### Results for crystals of two elements: densities of states near the Fermi level

For 13 crystals of two elements, the following table gives the densities of states near the Fermi level as calculated with RPBE in PySCF. The crystal structures come from an earlier relaxation with PBE. The mean atomic mass in the table is not a result of the calculations but follows from the formula.

| crystal | mean atomic mass (u) | DOS within 0.2 eV of the Fermi level (states/eV per atom) |
|---|---|---|
| Au3Bi (Pmmn) | 200 | 0.44 |
| PdBi2 (I4/mmm) | 175 | 0.41 |
| SiPb3 (R3m) | 162 | 0.27 |
| NbW2 (Cmmm) | 154 | 0.45 |
| ErSb (rock salt) | 145 | 8.45 |
| CdTe (rock salt) | 120 | 0.42 |
| Ag3Sn (Pmmn) | 111 | 0.27 |
| Ag3As (P6_3/mmc) | 100 | 0.33 |
| Ge3Sn (P3m1) | 84 | 0.08 |
| SiSn (P-6m2) | 73 | 0.29 |
| TaAl3 (I4/mmm) | 65 | 0.17 |
| Ge3C (P3m1) | 57 | 0.17 |
| SiC (NiAs type) | 20 | 0.12 |

The density of states near the Fermi level ranges from 0.08 states/eV per atom for Ge3Sn to 8.45 states/eV per atom for ErSb. The mean atomic mass and the density of states near the Fermi level largely go together: a higher mean atomic mass usually comes with a higher density of states near the Fermi level. An exception is PdBi2: its mean atomic mass of 175 u is higher than that of ErSb (145 u), while its density of states near the Fermi level of 0.41 states/eV per atom is lower than that of ErSb (8.45 states/eV per atom).